**Single layers that contain sulfur: computed mean nearest-neighbour distance, minimum direct gap, electron affinity and effective hole mass**

In the following table, 6 single layers that contain sulfur are compared by their mean nearest-neighbour distance, minimum direct gap, electron affinity and effective hole mass, each value calculated with PBE in VASP.

\begin{tabular}{lrrrr}
\hline
crystal & mean nearest-neighbour distance (Å) & minimum direct gap (eV) & electron affinity (eV) & hole mass (mₑ) \\
\hline
Zr3Se2S4 & 2.601 & 0.99 & 5.216 & 0.25 \\
Zr2SeS3 & 2.595 & 0.89 & 5.339 & 0.23 \\
ZrHf2SeS5 & 2.564 & 1.07 & 5.130 & 0.24 \\
Zr2TiSe2S4 & 2.529 & 0.46 & 5.403 & 0.18 \\
Mg2GeSe6S & 2.456 & 1.48 & 4.588 & 0.63 \\
SiPS3 & 2.127 & 1.72 & 3.948 & 0.71 \\
\hline
\end{tabular}

The electron affinity spans from 3.948 eV for SiPS3 up to 5.403 eV for Zr2TiSe2S4. Sorted by minimum direct gap, the crystals stand in exactly the reverse order of that by electron affinity, without exception.